For 8 films with (100) faces, electron affinity, ionisation energy and band gap were calculated with LDA in GPAW 26.7.0 and are tabulated below. Prior to these runs, each structure was relaxed with PBE.

| crystal | crystal structure | film | electron affinity (eV) | ionisation energy (eV) | band gap (eV) |
|---|---|---|---|---|---|
| SiO2(100) | rutile | 16.9 Å | 4.30 | 8.793 | 4.5 |
| TiO2(100) | P4_2/mnm | 11.6 Å | 5.96 | 7.940 | 2.0 |
| NbGaO4(100) | Cmmm | 13.1 Å | 6.53 | 7.636 | 1.1 |
| Ga2O3(100) | C2/m | 18.2 Å | 5.51 | 7.393 | 1.9 |
| Ga3As2N(100) | Imm2 | 3.8 Å | 3.64 | 5.537 | 1.9 |
| Cd3Te2S(100) | I-4m2 | 6.8 Å | 4.42 | 5.519 | 1.1 |
| Si(100) | C2/m | 10.4 Å, H-capped | 3.90 | 4.973 | 1.1 |
| SiSn(100) | Pmma | 10.5 Å, H-capped | 3.71 | 4.487 | 0.8 |

Of all entries, SiO2(100) has the largest band gap, at 4.5 eV, and SiSn(100) the smallest, at 0.8 eV. Broadly, a crystal with a higher ionisation energy also has a larger band gap. This does not hold for NbGaO4(100) and Ga3As2N(100). Although NbGaO4(100) has the higher ionisation energy (7.636 eV against 5.537 eV), its band gap of 1.1 eV is smaller than the 1.9 eV of Ga3As2N(100). Mean band gap: 2.4 eV for the 4 crystals that contain oxygen, 1.2 eV for the others.